The table lists the Young's modulus, maximum zone-centre phonon frequency without LO shift and mean nearest-neighbour distance of 20 crystals that contain zirconium, calculated with PET-OMat-S in UPET.

| crystal | Young's modulus (GPa) | max. phonon at Γ, no LO shift (cm⁻¹) | mean nearest-neighbour distance (Å) |
|---|---|---|---|
| Zr6GaSn (P-6m2) | 107 | 208.77 | 3.08 |
| ZrPtGe2 (Pmn2_1) | 77 | 227.02 | 2.61 |
| Zr2MnAl (Heusler) | 90 | 307.19 | 2.85 |
| ZrNiSiGe (Pmn2_1) | 89 | 343.60 | 2.47 |
| Zr3W2Si3 (P6_3/mcm) | 225 | 380.75 | 2.68 |
| Zr2HfWSi4 (Pm) | 243 | 406.00 | 2.57 |
| ZrWSi (P3m1) | 121 | 412.56 | 2.54 |
| Zr2TiPtSi4 (Pm) | 140 | 416.20 | 2.54 |
| ZrIrMo2Si4 (Pm) | 193 | 448.79 | 2.49 |
| ZrHf2MoN4 (P3m1) | 309 | 467.56 | 2.25 |
| ZrHf2N2 (R3m) | 268 | 486.18 | 2.28 |
| Zr5HfN6 (Pmmm) | 330 | 497.85 | 2.28 |
| ZrHf2MoN4 (P2/m) | 309 | 546.25 | 2.23 |
| ZrVN2 (R-3m) | 315 | 561.27 | 2.17 |
| Zr3VN4 (Cmmm) | 321 | 568.45 | 2.24 |
| Zr6AlSiC4 (P-6m2) | 249 | 585.98 | 2.40 |
| Zr3HfN4 (P-6m2) | 350 | 622.71 | 2.29 |
| ZrHf2MoO8 (Amm2) | 236 | 651.30 | 2.09 |
| ZrTaC2 (R-3m) | 450 | 674.55 | 2.27 |
| ZrTa2W3C6 (Cm) | 434 | 695.67 | 2.18 |

As a tendency, a larger mean nearest-neighbour distance goes with a lower maximum zone-centre phonon frequency without LO shift. For Zr6AlSiC4 and ZrHf2MoN4 (P3m1) the order is different: Zr6AlSiC4 has the larger mean nearest-neighbour distance (2.40 Å versus 2.25 Å), while its maximum zone-centre phonon frequency without LO shift (585.98 cm⁻¹) is higher than that of ZrHf2MoN4 (P3m1) (467.56 cm⁻¹). Compare ZrHf2MoN4 (P3m1) and ZrTaC2: close in mean nearest-neighbour distance (2.25 Å, 2.27 Å), they are well apart in maximum zone-centre phonon frequency without LO shift (467.56 cm⁻¹, 674.55 cm⁻¹). These results say nothing about whether every crystal listed can be made, and some of them exist only on paper.